Below are maximum atomic spin moments for 16 crystals that contain cadmium. These are calculated values, obtained with PBEsol in SIESTA. The mean atomic mass needs no calculation. It is fixed by the formula.

```
crystal               max. spin moment of an atom (μB)  mean atomic mass (u)
Mn3Zn2Cd (Cmmm)                                   3.17                 68.00
Mn2CdSe2S (Imm2)                                  4.64                 68.71
Mn2AlInCd2Cu2 (P4mm)                              3.35                 75.45
Cr2CdS4 (spinel)                                  2.85                 49.23
VCd2Ge (P4/mmm)                                   2.06                 87.10
Cd5NiO6 (P31m)                                    1.64                 59.73
ZnCd2CuO4 (P3m1)                                  0.26                 52.22
CdCoO2 (R-3m)                                     2.55                 50.84
Mn3CdGe2 (P6/mmm)                                 2.34                 70.41
MnCdS2 (Cm)                                       4.56                 57.87
CdCoF4 (Cmmm)                                     2.68                 41.22
CaMn2CdBi4 (Pmm2)                                 3.92                137.29
MnCd2S3 (Imm2)                                    4.48                 62.66
MnZnCd2S4 (Cm)                                    4.38                 59.17
Mn3Cd2O5 (I4/mmm)                                 4.61                 46.96
MnZnCdS3 (Imm2)                                   4.09                 54.82
```

For these crystals, the mean atomic mass and the maximum atomic spin moment appear unrelated. With 59.73 u and 59.17 u, the mean atomic masses of Cd5NiO6 and MnZnCd2S4 nearly match. Their maximum atomic spin moments, 1.64 μB and 4.38 μB, do not. Mn2CdSe2S has the largest maximum atomic spin moment in the table, at 4.64 μB. ZnCd2CuO4 has the smallest, at 0.26 μB.

These calculations do not tell us whether each crystal can be made. Some of them exist only on paper.